### Crystals that contain zirconium: elastic constant C33, elastic constant C13 and volume per atom

Calculated values of elastic constant C33, elastic constant C13 and volume per atom for 6 crystals that contain zirconium are collected in the table. The calculations used r2SCAN in the unnamed plane-wave code.

| crystal | C33 (GPa) | C13 (GPa) | volume per atom (Å³) |
|---|---|---|---|
| Zr2TiTaN4 (P4/mmm) | 588 | 137 | 11.100 |
| ZrPtRuSi2 (I-4m2) | 368 | 131 | 15.557 |
| ZrWC (P3m1) | 451 | 133 | 14.393 |
| ZrHfTi2N4 (I-4m2) | 562 | 126 | 10.765 |
| ZrHfSe4 (I-4m2) | 39 | 18 | 26.786 |
| ZrTaGe2 (R-3m) | 189 | 112 | 19.065 |

Crystals with a larger volume per atom mostly have a lower elastic constant C33, though not without exceptions. Compare Zr2TiTaN4 with ZrHfTi2N4: Zr2TiTaN4 has the larger volume per atom, 11.100 Å³ against 10.765 Å³, and still its elastic constant C33 (588 GPa) is higher than that of ZrHfTi2N4 (562 GPa).